The table below lists density, band gap and maximum zone-centre phonon frequency without LO shift for 14 crystals that contain zinc, all calculated with PBEsol in the unnamed code. Band gaps calculated with PBEsol are usually smaller than measured ones.

| crystal | structure | density (g/cm³) | band gap (eV) | max. phonon at Γ, no LO shift (cm⁻¹) |
|---|---|---|---|---|
| MgZnH3F | Amm2 | 3.14 | 1.354 | 1499.11 |
| Zn4SiSnO8 | I-4 | 5.17 | 1.741 | 844.90 |
| ZnAlNO | Pmc2_1 | 4.61 | 1.921 | 764.75 |
| HfZn2SnO6 | R3 | 7.61 | 2.352 | 643.94 |
| ZnAg2GeSe2S2 | Fmm2 | 5.32 | 0.000 | 337.96 |
| ZnCd5SeS5 | P31m | 4.95 | 1.033 | 298.91 |
| ZnCd3Se2S2 | Cmm2 | 5.22 | 0.823 | 278.79 |
| Ti2ZnSn | Pmmm | 6.95 | 0.000 | 266.08 |
| ZnGeSb2 | I-42d | 5.64 | 0.000 | 222.05 |
| ZnAg2GeTe4 | I-4 | 6.06 | 0.000 | 211.86 |
| Zn3In2 | R-3m | 7.08 | 0.000 | 207.48 |
| ZnAu2GeTe4 | I-4 | 7.39 | 0.000 | 205.58 |
| ZnPt | NiAs type | 13.13 | 0.000 | 190.37 |
| Zn3Au | Cu3Au type | 11.19 | 0.000 | 180.90 |

Roughly speaking, density runs against maximum zone-centre phonon frequency without LO shift: a higher maximum zone-centre phonon frequency without LO shift mostly goes with a lower density. Not every pair follows it. For HfZn2SnO6 the maximum zone-centre phonon frequency without LO shift is 643.94 cm⁻¹ and for ZnGeSb2 it is 222.05 cm⁻¹, but the density of HfZn2SnO6 (7.61 g/cm³) is higher than that of ZnGeSb2 (5.64 g/cm³). Of all crystals in the table, ZnPt has the highest density (13.13 g/cm³) and MgZnH3F the lowest density (3.14 g/cm³).